The table lists the density of states near the Fermi level and mean nearest-neighbour distance of 10 films with (110) faces that contain titanium, calculated with PBEsol in the unnamed code.

| crystal | crystal structure | film | DOS within 0.2 eV of the Fermi level (states/eV per atom) | mean nearest-neighbour distance (Å) |
|---|---|---|---|---|
| MgTi(110) | CsCl type | 11.8 Å | 1.52 | 2.837 |
| Ti(110) | fcc | 4.3 Å | 1.49 | 2.708 |
| TiAlRu2(110) | Heusler | 17.0 Å | 0.75 | 2.566 |
| Ti5Te2Se2(110) | C2/m | 10.0 Å | 0.98 | 2.551 |
| Ti3Mn3Rh3Ge2Pb(110) | – | 13 Å, Pb at the surface | 0.60 | 2.536 |
| TiAlCu2(110) | Heusler | 4.2 Å | 0.89 | 2.525 |
| TiSi2(110) | Fddd | 4.1 Å | 0.46 | 2.431 |
| Hf3TiC4(110) | P4/mmm | 11.4 Å | 0.16 | 2.207 |
| Hf4TiN5(110) | I4/mmm | 6.7 Å | 0.36 | 2.147 |
| ZrTi2N3(110) | I4/mmm | 6.5 Å | 0.39 | 2.065 |

At 2.837 Å, the mean nearest-neighbour distance of MgTi(110) is the largest in the table. The smallest is that of ZrTi2N3(110), at 2.065 Å. The density of states near the Fermi level and the mean nearest-neighbour distance tend to rise together: a higher density of states near the Fermi level usually goes with a larger mean nearest-neighbour distance. The tendency does not hold for ZrTi2N3(110) and Hf3TiC4(110). Although the density of states near the Fermi level of ZrTi2N3(110), 0.39 states/eV per atom, is higher than that of Hf3TiC4(110), 0.16 states/eV per atom, its mean nearest-neighbour distance of 2.065 Å is smaller than the 2.207 Å of Hf3TiC4(110).